**Mean nearest-neighbour distance, electron affinity, surface energy and band gap calculated for films that contain sulfur**

GPAW calculations at the LDA level were carried out for 10 films that contain sulfur, and the resulting mean nearest-neighbour distance, electron affinity, surface energy and band gap are tabulated below.

| crystal | crystal structure | film | mean nearest-neighbour distance (Å) | electron affinity (eV) | surface energy (J/m²) | band gap (eV) |
|---|---|---|---|---|---|---|
| BaS(110) | rock salt | 4.4 Å | 2.905 | 1.75 | 0.657 | 2.45 |
| BaSnS2(010) | P2_1/c | 5.9 Å | 2.650 | 2.18 | 0.295 | 1.96 |
| Na2S(110) | antifluorite | 20.3 Å | 2.737 | 2.60 | 0.483 | 2.24 |
| MgZn2S3(010) | Cm | 17.2 Å | 2.291 | 3.63 | 0.677 | 2.49 |
| Zn3SeS2(100) | Imm2 | 7.6 Å | 2.261 | 3.80 | 0.598 | 2.26 |
| Bi3SbTe4S2(010) | Cm | 4.2 Å | 2.650 | 3.82 | 0.360 | 1.08 |
| ZnCd2SeS2(010) | Cm | 8.0 Å | 2.342 | 4.36 | 0.492 | 1.66 |
| Hg2TeS(11-20) | R3m | 8.7 Å | 2.540 | 4.67 | 0.214 | 0.64 |
| Ga2S3(010) | Cc | 12.6 Å | 2.246 | 4.70 | 0.624 | 1.87 |
| GeS2(10-11) | P3_221 | 8.0 Å | 2.185 | 5.74 | 0.566 | 0.67 |

The electron affinity is mostly smaller where the band gap is larger. An exception is formed by MgZn2S3(010) and BaSnS2(010): the band gap of MgZn2S3(010) (2.49 eV) is larger than that of BaSnS2(010) (1.96 eV), yet its electron affinity (3.63 eV) is larger than that of BaSnS2(010) (2.18 eV).